Each row of the table below is one of 8 crystals of space group Pmm2. The columns give the density and Fermi velocity, which we calculated with LDA in VASP.

```json
[
  {"crystal": "TiWSi2", "density (g/cm³)": 8.453, "mean Fermi velocity (×10⁵ m/s)": 5.8},
  {"crystal": "NiPtMo2", "density (g/cm³)": 13.496, "mean Fermi velocity (×10⁵ m/s)": 3.4},
  {"crystal": "Ti2SeS", "density (g/cm³)": 5.693, "mean Fermi velocity (×10⁵ m/s)": 2.2},
  {"crystal": "TaWSiN", "density (g/cm³)": 13.100, "mean Fermi velocity (×10⁵ m/s)": 4.7},
  {"crystal": "In3Au", "density (g/cm³)": 10.345, "mean Fermi velocity (×10⁵ m/s)": 12.5},
  {"crystal": "HfSiC2", "density (g/cm³)": 7.975, "mean Fermi velocity (×10⁵ m/s)": 6.1},
  {"crystal": "Ge2SnAs", "density (g/cm³)": 6.825, "mean Fermi velocity (×10⁵ m/s)": 9.7},
  {"crystal": "AgIrWMo", "density (g/cm³)": 16.182, "mean Fermi velocity (×10⁵ m/s)": 4.0}
]
```

The highest density in the table belonged to AgIrWMo, with 16.182 g/cm³, and the lowest to Ti2SeS, with 5.693 g/cm³. We looked for a trend between the density and the Fermi velocity and did not find one in this table. The mean density was 12.578 g/cm³ for the 3 crystals that contain tungsten and 8.867 g/cm³ for all the others.